## Crystals of two elements: density of states near the Fermi level and Fermi velocity

For 10 crystals of two elements, we calculate the density of states near the Fermi level and Fermi velocity with LDA, running the calculations in Elk 10.4.9, and collect the results in the table below. All calculations start from crystal structures that r2SCAN has already relaxed. One column, the mean atomic mass, stands apart: the formula determines it, not the calculations.

```
crystal	DOS within 0.2 eV of the Fermi level (states/eV per atom)	mean Fermi velocity (×10⁵ m/s)	mean atomic mass (u)
MoN (zinc blende)	1.054	3.8	55.0
TiGa (P4/nmm)	0.953	2.6	58.8
MoAs (I4_1md)	0.733	3.3	85.4
WAs (I4_1md)	0.650	4.0	129.4
CaAg (Cmcm)	0.585	5.5	74.0
WMo3 (Immm)	0.584	6.9	117.9
NbAl3 (Cmmm)	0.518	5.2	43.5
WN (WC type)	0.507	7.1	98.9
NiSi2 (fluorite)	0.295	6.7	38.3
YH2 (fluorite)	0.236	6.1	30.3
```

- The highest Fermi velocity belongs to WN (7.1 ×10⁵ m/s) and the lowest to TiGa (2.6 ×10⁵ m/s).
- The table shows an opposing tendency: a higher Fermi velocity usually goes with a lower density of states near the Fermi level.
- The trend does not hold for WMo3 and YH2. The Fermi velocity of WMo3 (6.9 ×10⁵ m/s) exceeds that of YH2 (6.1 ×10⁵ m/s), while the density of states near the Fermi level of WMo3 (0.584 states/eV per atom) is higher than the 0.236 states/eV per atom of YH2.